### Calculated density of states near the Fermi level and maximum zone-centre phonon frequency without LO shift for crystals that contain tantalum

This table collects 11 crystals that contain tantalum. Their density of states near the Fermi level and maximum zone-centre phonon frequency without LO shift were calculated with VASP at the PBEsol level. Mean atomic masses are taken from the formulas and are not part of the calculated output.

```
crystal   structure  mean atomic mass (u)  DOS within 0.2 eV of the Fermi level (states/eV per atom)  max. phonon at Γ, no LO shift (cm⁻¹)
ZrTaCN       P4/mmm                    75                                                      0.320                                   610
Ta3Sb         Pm-3n                   166                                                      0.346                                   219
Ta2VC3       I4/mmm                    75                                                      0.393                                   769
Ta2WN3        P-62m                    98                                                      0.492                                   679
Ta2Mo5       I4/mmm                   120                                                      0.504                                   269
ZrTaSi         Ima2                   100                                                      0.546                                   399
TaNbRu2        P2/m                   119                                                      0.551                                   240
TaInNi2     Heusler                   103                                                      0.570                                   198
TiTaIr2      P4/mmm                   153                                                      0.639                                   289
Ta3Ag    Cu3Au type                   163                                                      1.157                                   194
TiTaMo2      P4/mmm                   105                                                      1.208                                   284
```

The mean atomic mass mostly runs against the maximum zone-centre phonon frequency without LO shift: when the maximum zone-centre phonon frequency without LO shift is higher, the mean atomic mass is usually lower. One exception is TiTaIr2. Its maximum zone-centre phonon frequency without LO shift is higher than that of TaInNi2 (289 cm⁻¹ against 198 cm⁻¹), yet its mean atomic mass is higher (153 u against 103 u). TiTaIr2 and TiTaMo2 have nearly the same maximum zone-centre phonon frequency without LO shift (289 cm⁻¹ and 284 cm⁻¹), but their mean atomic masses clearly differ: 153 u against 105 u. Among the crystals in the table, Ta2VC3 has the highest maximum zone-centre phonon frequency without LO shift at 769 cm⁻¹, and Ta3Ag has the lowest at 194 cm⁻¹.